## Minimum optical phonon frequency, volume per atom and maximum zone-centre phonon frequency without LO shift across a set of crystals that contain lutetium

Below are minimum optical phonon frequency, volume per atom and maximum zone-centre phonon frequency without LO shift for 11 crystals that contain lutetium. Every value is a calculated result. The calculations used SevenNet-0 and were run in SevenNet.

```
crystal	min. optical phonon at Γ (cm⁻¹)	volume per atom (Å³)	max. phonon at Γ, no LO shift (cm⁻¹)
LuMgScO4 (I4mm)	-246.7	11.43	861.82
Lu2Ge2O5 (P-3m1)	-231.8	16.29	503.54
LaLuAl2O6 (I-42m)	-138.3	10.58	739.33
LuYAl2O6 (Pmma)	-125.5	10.28	742.82
LuTaN2F2 (P-4m2)	-101.6	11.84	605.37
BaLuAl4Ge4 (P2/m)	23.0	22.96	279.59
LuGaO3 (C2/m)	43.1	13.17	687.19
LuCdSn (half-Heusler)	93.9	26.91	143.52
LuMg3 (Cu3Au type)	104.9	24.58	172.03
Lu2YN3 (Immm)	107.2	13.92	480.79
Lu2ScAlO6 (R3)	125.0	11.69	644.49
```

The data show an inverse tendency. A higher maximum zone-centre phonon frequency without LO shift generally comes with a smaller volume per atom. LuMgScO4 and LaLuAl2O6 are an example of an exception. Although the maximum zone-centre phonon frequency without LO shift of LuMgScO4 is higher, at 861.82 cm⁻¹ against 739.33 cm⁻¹, its volume per atom is larger, at 11.43 Å³ against 10.58 Å³. Averaged over the 6 crystals that contain oxygen, the maximum zone-centre phonon frequency without LO shift is 696.53 cm⁻¹. Averaged over the others, it is 336.26 cm⁻¹. The maximum zone-centre phonon frequency without LO shift is highest for LuMgScO4 (861.82 cm⁻¹) and lowest for LuCdSn (143.52 cm⁻¹). Negative entries in the phonon table denote imaginary frequencies. An imaginary frequency means the structure is not stable in this form. The results say nothing about whether every crystal can be made. Some of these crystals exist only on paper.